Ran 20 crystals that contain boron in the chgnet package with CHGNet 0.3.0. The table lists the resulting volume per atom and density. Mean atomic mass is not a calculated result. It follows from the formula.

| crystal | volume per atom (Å³) | density (g/cm³) | mean atomic mass (u) |
|---|---|---|---|
| BSb (CsCl type) | 16.2 | 6.8 | 66.3 |
| BAs (zinc blende) | 14.2 | 5.0 | 42.9 |
| AlBAsN (R3m) | 13.1 | 4.0 | 31.7 |
| Y3Ni13B2 (P6/mmm) | 12.8 | 7.6 | 58.4 |
| YB2 (P6/mmm) | 12.2 | 5.0 | 36.8 |
| BP (zinc blende) | 11.7 | 3.0 | 20.9 |
| BP (wurtzite) | 11.7 | 3.0 | 20.9 |
| Y3FeB7 (Cmcm) | 11.4 | 5.3 | 36.2 |
| LuBO3 (R-3c) | 11.3 | 6.9 | 46.8 |
| CaB6 (Pm-3m) | 10.1 | 2.5 | 15.0 |
| NiPd2B3 (Cmcm) | 9.9 | 8.5 | 50.7 |
| TiBO3 (R-3c) | 9.6 | 3.7 | 21.3 |
| Al3BN4 (P3m1) | 9.5 | 3.2 | 18.5 |
| V2BC (P4/mmm) | 9.4 | 5.5 | 31.2 |
| B6P (R-3m) | 8.8 | 2.6 | 13.7 |
| AlB2 (P6/mmm) | 8.5 | 3.2 | 16.2 |
| CrB (Cmcm) | 8.3 | 6.3 | 31.4 |
| AlBN2 (P3m1) | 8.2 | 3.3 | 16.5 |
| MnCoB4 (Pmm2) | 7.8 | 5.6 | 26.2 |
| BN (wurtzite) | 6.0 | 3.5 | 12.4 |

BSb has the largest volume per atom in the table, 16.2 Å³. BN has the smallest, 6.0 Å³. Crystals with a larger volume per atom mostly have a higher mean atomic mass too. Not without exceptions. Compare CaB6 and CrB. CaB6 has the larger volume per atom, 10.1 Å³ against 8.3 Å³. But its mean atomic mass is lower, 15.0 u against 31.4 u. AlBAsN also goes against the trend when compared with NiPd2B3. Its volume per atom is larger (13.1 Å³ vs. 9.9 Å³). Yet its mean atomic mass is lower (31.7 u vs. 50.7 u).